Calculated mean nearest-neighbour distance and surface energy of films that contain carbon

For 13 films that contain carbon, the mean nearest-neighbour distance and surface energy were calculated with PET-OMat-S in UPET. The results follow.

| crystal | crystal structure | film | mean nearest-neighbour distance (Å) | surface energy (J/m²) |
|---|---|---|---|---|
| CrMoCN(11-20) | P-6m2 | 4.2 Å | 1.9694 | 2.614 |
| V2C(11-20) | CdI2 type | 5.7 Å | 1.9675 | 3.363 |
| Ti2SiC(100) | Pmn2_1 | 8.9 Å | 2.0929 | 1.885 |
| Zr2BC(10-10) | R-3m | 5.8 Å | 2.2242 | 2.870 |
| Ta3Nb2C5(010) | Immm | 4.4 Å | 2.1695 | 1.413 |
| Hf3NbC4(11-20) | R-3m | 8.1 Å | 2.1971 | 3.246 |
| Nb2PC(11-20) | P6_3/mmc | 8.2 Å | 2.2609 | 2.174 |
| SnC(11-20) | P3m1 | 5.3 Å | 1.8966 | 0.870 |
| HfTa2C3(10-10) | P-3m1 | 5.5 Å | 2.0397 | 3.430 |
| Ge3C(100) | P-4m2 | 12.7 Å | 2.1616 | 0.647 |
| Hf3CN2(10-10) | P-3m1 | 8.3 Å | 2.1411 | 2.534 |
| Si5C(100) | Imm2 | 3.5 Å | 1.9664 | 1.042 |
| Ge7C(11-20) | P3m1 | 7.6 Å | 2.2877 | 0.496 |

Within this set, the mean nearest-neighbour distance does not follow the surface energy in any recognizable way.